The table below lists the band gaps of 16 crystals that contain indium, calculated at the PBE0 level with VASP. The crystal structures used in these calculations had previously been relaxed at the LDA level. The mean atomic mass is not a calculated result but follows directly from the chemical formula.

```
crystal            mean atomic mass (u)  band gap (eV)
GaInN2 (P-4m2)                     53.1          2.225
YScIn2N4 (P2/m)                    52.4          3.799
Ga2InAs3 (Imm2)                    79.8          1.833
Sc2AlIn3N6 (P31m)                  45.4          3.397
In3AsP2 (P3m1)                     80.2          1.861
Al2InBP4 (Pm)                      37.9          2.128
GaInP2 (P3m1)                      61.6          2.311
GaInAs2 (P3m1)                     83.6          1.469
GaIn2P3 (Imm2)                     65.4          2.563
GaIn2P3 (Cc)                       65.4          2.653
AlInO3 (R3c)                       38.0          5.020
YScGaInN4 (P2/m)                   46.8          3.521
AlGa2InO6 (R3)                     37.7          5.472
GaInSb2 (P-4m2)                   107.0          1.263
Cs2InBiF6 (Fm-3m)                  70.4          2.938
GaInAg2Te4 (Fmm2)                 113.8          1.254
```

In general, a higher mean atomic mass goes along with a smaller band gap in this set. This trend does not hold for every pair, however. Of Cs2InBiF6 and Al2InBP4, Cs2InBiF6 has the higher mean atomic mass (70.4 u against 37.9 u), yet its band gap (2.938 eV) is larger than that of Al2InBP4 (2.128 eV).

An additional exception appears for GaIn2P3 (Cc) and GaInN2, where the higher mean atomic mass belongs to GaIn2P3 (Cc) (65.4 u, as opposed to 53.1 u) even though the band gap of GaIn2P3 (Cc) is larger (2.653 eV compared with 2.225 eV). The mean atomic mass of Al2InBP4 (37.9 u) is close to that of AlInO3 (38.0 u), yet the two differ markedly in band gap, with 2.128 eV against 5.020 eV.